**Computed band gap, effective hole mass and effective electron mass for crystals of three elements**

In a series of VASP 6.6.1 calculations with LAK, the band gap, effective hole mass and effective electron mass were determined for 9 crystals of three elements, and the table summarizes the outcome. Before these calculations, the crystal structures had been relaxed with PBE. The mean atomic mass listed for each crystal follows from its formula alone and does not come from the calculations.

```
crystal,structure,band gap (eV),hole mass (mₑ),electron mass (mₑ),mean atomic mass (u)
CaMgC4,Cm,2.70,6.512,0.5,18.7
Si5SnC6,P3m1,1.51,0.625,0.4,27.6
Sc3AlN4,R-3m,0.87,0.433,0.3,27.2
Lu2CdS4,spinel,2.05,0.553,0.3,84.4
Sn2Sb2O7,Fd-3m,2.58,2.680,0.4,53.9
ZrSiC2,P6_3mc,1.15,0.327,0.3,35.8
HfTi3S8,P-4m2,0.58,0.352,0.2,48.2
TiGeO4,P2_1/c,2.10,1.733,1.3,30.7
Si3Pb2C5,P3m1,0.55,0.340,0.2,55.9
```

As a rule, though not without exceptions, the crystals with a larger band gap are also those with a larger effective hole mass. One pair that departs from this trend is ZrSiC2 and HfTi3S8. Although the band gap of ZrSiC2 is larger (1.15 eV compared with 0.58 eV), its effective hole mass of 0.327 mₑ is smaller than the 0.352 mₑ found for HfTi3S8. The effective hole mass of CaMgC4, 6.512 mₑ, is the largest in the set, whereas that of ZrSiC2, 0.327 mₑ, is the smallest.